# Calculated minimum direct gap and density for crystals of three elements

The table lists 9 crystals of three elements with their minimum direct gap and density. All values were calculated with optB88-vdW in CP2K 2026.2.

| crystal | structure | minimum direct gap (eV) | density (g/cm³) |
|---|---|---|---|
| TiSi3O8 | C2/m | 1.70 | 4.2 |
| ZrRuN2 | R-3m | 0.70 | 8.5 |
| PtTeS | F-43m | 0.78 | 7.6 |
| LaCuO2 | R-3m | 2.77 | 5.3 |
| BaTiO3 | P4mm | 2.27 | 5.8 |
| GeSnO4 | I4_1/a | 0.83 | 6.4 |
| BaZrO3 | cubic perovskite | 3.40 | 6.0 |
| GaInO3 | P6_3/mmc | 1.44 | 6.4 |
| AlPS4 | I-4 | 2.41 | 2.3 |

At the top of the range lies ZrRuN2, with a density of 8.5 g/cm³. At the bottom lies AlPS4, with 2.3 g/cm³. On the whole, the density is lower where the minimum direct gap is larger. This is a tendency, not a law. BaZrO3 is an exception. Its minimum direct gap is larger than that of TiSi3O8 (3.40 eV against 1.70 eV). Yet its density, 6.0 g/cm³, is higher than that of TiSi3O8, 4.2 g/cm³.